Crystals of space group I-4, calculated density, mean nearest-neighbour distance and band gap

Density, mean nearest-neighbour distance and band gap were calculated for 13 crystals of space group I-4 with r2SCAN in VASP and are collected below. The mean atomic mass column comes from the formula, not from the calculations.

```json
[
  {"crystal": "GeSnS4", "density (g/cm³)": 3.3, "mean nearest-neighbour distance (Å)": 2.26, "mean atomic mass (u)": 53.26, "band gap (eV)": 2.6},
  {"crystal": "MgCuAgSiS4", "density (g/cm³)": 3.7, "mean nearest-neighbour distance (Å)": 2.25, "mean atomic mass (u)": 44.01, "band gap (eV)": 1.9},
  {"crystal": "GeSnO4", "density (g/cm³)": 3.7, "mean nearest-neighbour distance (Å)": 1.78, "mean atomic mass (u)": 42.56, "band gap (eV)": 3.4},
  {"crystal": "BeAg2SiS4", "density (g/cm³)": 4.1, "mean nearest-neighbour distance (Å)": 2.23, "mean atomic mass (u)": 47.63, "band gap (eV)": 2.7},
  {"crystal": "MgGa2SiAs4", "density (g/cm³)": 4.4, "mean nearest-neighbour distance (Å)": 2.42, "mean atomic mass (u)": 61.44, "band gap (eV)": 0.9},
  {"crystal": "GeSnSe4", "density (g/cm³)": 4.6, "mean nearest-neighbour distance (Å)": 2.40, "mean atomic mass (u)": 84.54, "band gap (eV)": 1.8},
  {"crystal": "LiGa2CuSe4", "density (g/cm³)": 4.9, "mean nearest-neighbour distance (Å)": 2.43, "mean atomic mass (u)": 65.73, "band gap (eV)": 1.4},
  {"crystal": "MgZnSn2As4", "density (g/cm³)": 4.9, "mean nearest-neighbour distance (Å)": 2.53, "mean atomic mass (u)": 78.35, "band gap (eV)": 0.6},
  {"crystal": "MgAg2SiTe4", "density (g/cm³)": 5.2, "mean nearest-neighbour distance (Å)": 2.64, "mean atomic mass (u)": 97.32, "band gap (eV)": 1.3},
  {"crystal": "Zn2AlCuTe4", "density (g/cm³)": 5.4, "mean nearest-neighbour distance (Å)": 2.60, "mean atomic mass (u)": 91.46, "band gap (eV)": 1.5},
  {"crystal": "AlInCu2Te4", "density (g/cm³)": 5.6, "mean nearest-neighbour distance (Å)": 2.62, "mean atomic mass (u)": 97.41, "band gap (eV)": 1.0},
  {"crystal": "Ba2WTeO8", "density (g/cm³)": 5.8, "mean nearest-neighbour distance (Å)": 1.97, "mean atomic mass (u)": 59.51, "band gap (eV)": 3.8},
  {"crystal": "GaInAg2Te4", "density (g/cm³)": 5.8, "mean nearest-neighbour distance (Å)": 2.70, "mean atomic mass (u)": 113.84, "band gap (eV)": 0.6}
]
```

Range of mean nearest-neighbour distance: from 1.78 Å for GeSnO4 to 2.70 Å for GaInAg2Te4. In most rows a larger mean nearest-neighbour distance goes with a higher mean atomic mass. MgCuAgSiS4 and Ba2WTeO8 go against the trend. Mean nearest-neighbour distance: 2.25 Å and 1.97 Å. Mean atomic mass: 44.01 u and 59.51 u, so the mean atomic mass of MgCuAgSiS4 is lower. Group series GeSnO4 1.78 Å, GeSnS4 2.26 Å, GeSnSe4 2.40 Å: mean nearest-neighbour distance goes up at each step.